# Crystals that contain tin: calculated density of states near the Fermi level, volume per atom, formation energy and density

The table lists density of states near the Fermi level, volume per atom, formation energy and density for 12 crystals that contain tin, all calculated at the r2SCAN level with the unnamed code.

```
crystal,structure,DOS within 0.2 eV of the Fermi level (states/eV per atom),volume per atom (Å³),formation energy (eV/atom),density (g/cm³)
SiSn3,I-42d,0.5,24.66,0.28,6.468
Sn2C,antifluorite,0.3,20.96,1.50,6.587
GeSn3,I-42d,0.5,25.39,0.20,7.011
Sn3Sb,I-42d,0.4,28.04,0.11,7.076
InSn3,I-42d,0.4,27.38,0.09,7.140
Nb8Sn,I4/mmm,1.1,18.46,-0.05,8.615
ScPd2Sn,Heusler,0.5,17.48,-0.90,8.943
NiPd2Sn4,Cm,0.4,19.70,-0.33,8.987
TiPd2Sn,Heusler,0.6,16.52,-0.62,9.532
NiCuAgSn,P2_1/m,0.4,15.05,0.05,9.620
LuPd2Sn,Heusler,0.4,18.51,-0.90,11.363
CuAuPd4Sn2,Pmmm,0.6,16.18,-0.33,11.849
```

In general, the formation energy falls as the density rises, with a few departures. NiCuAgSn and ScPd2Sn go against this: NiCuAgSn has the higher density (9.620 g/cm³ against 8.943 g/cm³), yet its formation energy is higher, 0.05 eV/atom against −0.90 eV/atom.

Mean formation energy: −0.62 eV/atom for the 5 crystals that contain palladium, 0.31 eV/atom for all others. The density hardly separates SiSn3 (6.468 g/cm³) from Sn2C (6.587 g/cm³), yet the formation energy does: 0.28 eV/atom against 1.50 eV/atom.